A table of work function and density of states near the Fermi level for films that contain silicon

Below are the work function and density of states near the Fermi level of 11 films that contain silicon. They come from PBE calculations in ABINIT. We used structures relaxed with PBEsol.

```
crystal           crystal structure                     film  work function (eV)  DOS within 0.2 eV of the Fermi level (states/eV per atom)
Yb2SiSb(001)                      –   8 Å, Sb at the surface                3.06                                                      1.409
YbSi(001)                         –   8 Å, Si at the surface                3.31                                                      1.878
TaMoSi2Ge2(100)                   –   8 Å, Ge at the surface                4.19                                                      0.592
TaPdMoSi2Ge(100)                  –   8 Å, Pd at the surface                4.46                                                      0.712
WSi2(001)                    I4/mmm                    3.9 Å                4.48                                                      1.087
Rh3Si2(0001)                      –  10 Å, Rh at the surface                4.56                                                      0.545
TiPdSi2(010)                 Pmc2_1                    9.5 Å                4.64                                                      0.557
PtSi(001)                      Pnma                   14.8 Å                4.75                                                      0.347
PtRh2Si2(0001)                    –  10 Å, Pt at the surface                4.76                                                      0.275
Pt2Si(100)                   I4/mmm                    5.9 Å                5.00                                                      0.366
SiC(10-10)                NiAs type                    9.9 Å                5.99                                                      0.414
```

- Work function and density of states near the Fermi level mostly run in opposite directions. A larger work function usually comes with a lower density of states near the Fermi level.
- Compare WSi2(001) with TaMoSi2Ge2(100). The work function of WSi2(001) is larger, at 4.48 eV against 4.19 eV. But its density of states near the Fermi level is higher, at 1.087 states/eV per atom against 0.592 states/eV per atom.
- For the 3 crystals that contain platinum, the density of states near the Fermi level averages 0.329 states/eV per atom. The remaining crystals average 0.899 states/eV per atom.